Calculated values of band gaps follow for 6 crystals of space group Pm-3m that contain sulfur. Method: WC. Program: FLEUR. The crystal structures were relaxed beforehand with PBEsol. The calculations do not give the mean atomic mass. The formula fixes it.

| crystal | mean atomic mass (u) | band gap (eV) |
|---|---|---|
| Na8SeS3 | 29.92 | 2.3 |
| Na8Se3S | 37.74 | 2.1 |
| Sr4TeS3 | 71.78 | 2.0 |
| Cd4Se3S | 89.83 | 0.0 |
| ScZr3S4 | 55.86 | 0.0 |
| Ca3SnS | 54.20 | 0.0 |

Sorting by mean atomic mass roughly reverses the order by band gap. A higher mean atomic mass mostly means a smaller band gap. Compare Sr4TeS3 and Ca3SnS. Mean atomic mass: 71.78 u and 54.20 u. Band gap: 2.0 eV and 0.0 eV. So Sr4TeS3 has the higher mean atomic mass but the larger band gap.

Expect the WC band gaps to be smaller than measured gaps, as is usual for this method.